The density, formation energy, mean nearest-neighbour distance and maximum atomic spin moment of crystals of space group R-3m, calculated

For 8 crystals of space group R-3m, the table shows density, formation energy, mean nearest-neighbour distance and maximum atomic spin moment. These are results of r2SCAN calculations run in VASP 6.6.1.

```
crystal    density (g/cm³)  formation energy (eV/atom)  mean nearest-neighbour distance (Å)  max. spin moment of an atom (μB)
K3NaCrCl6              2.1                     −1.9144                                 2.70                             3.769
K4VBiCl12              2.8                     −1.6439                                 2.68                             0.848
Ca3Mn2O8               3.7                     −2.5062                                 1.83                             1.678
NaFeO2                 4.4                     −1.7727                                 2.13                             4.119
InFe6Si                7.8                      0.0004                                 2.40                             2.674
FeNi                   8.5                      0.0015                                 2.51                             2.837
CoCu4                  9.1                      0.0489                                 2.51                             1.903
TiCo4W                10.5                     −0.0657                                 2.47                             1.664
```

Of the crystals listed, CoCu4 has the highest formation energy (0.0489 eV/atom). The lowest belongs to Ca3Mn2O8 (−2.5062 eV/atom). Crystals with a higher density mostly have a higher formation energy as well. TiCo4W goes against this. Its density is higher than that of FeNi (10.5 g/cm³ against 8.5 g/cm³), yet its formation energy is lower (−0.0657 eV/atom against 0.0015 eV/atom).